**Calculated bulk modulus, density, Young's modulus and volume per atom of crystals that contain lutetium**

Using the unnamed code with PBE, we computed the bulk modulus, density, Young's modulus and volume per atom of 15 crystals that contain lutetium, and the table reports the results.

```
crystal,structure,bulk modulus (GPa),density (g/cm³),Young's modulus (GPa),volume per atom (Å³)
Lu3ScAl2Ga2O12,R3,150.41,7.24,197.4,10.954
LuNbSi2O8,I-4m2,196.48,5.62,244.2,11.132
Lu4Ti3O12,R-3,161.07,7.94,225.7,11.391
LuScTa2O8,C2,157.52,8.37,168.3,11.730
LuYTa2O8,C2,150.47,8.44,177.8,12.358
LuYTa2O8,P2,87.56,8.34,127.3,12.503
LaLuRh6B4,P6/mmm,205.98,10.01,270.0,13.473
LuMnCoSi2,I-4m2,139.00,7.77,157.0,14.754
Lu3ScS4,Pm-3m,100.92,7.57,118.9,19.145
Lu4SeS3,Pm-3m,97.14,8.97,96.1,20.253
LaLu3S4,Pm-3m,94.58,7.76,100.5,21.180
Lu3PbS4,Pm-3m,81.71,8.33,96.9,21.427
LuAuSn,half-Heusler,84.30,11.03,106.4,24.612
KLuS2,R-3m,45.10,4.60,73.3,25.120
GdLuIn2,Heusler,54.40,8.81,55.3,26.464
```

Among these crystals, LuAuSn has the highest density, 11.03 g/cm³, and KLuS2 the lowest, 4.60 g/cm³. Sorting the crystals by density does not bring any clear order into their volumes per atom. The density is the mean atomic mass divided by the volume per atom. With the mass in u and the volume in Å³, multiplying this ratio by 1.6605 gives the density in g/cm³. With almost equal densities (8.97 g/cm³ for Lu4SeS3, 8.81 g/cm³ for GdLuIn2), the two crystals still differ distinctly in volume per atom: 20.253 Å³ against 26.464 Å³.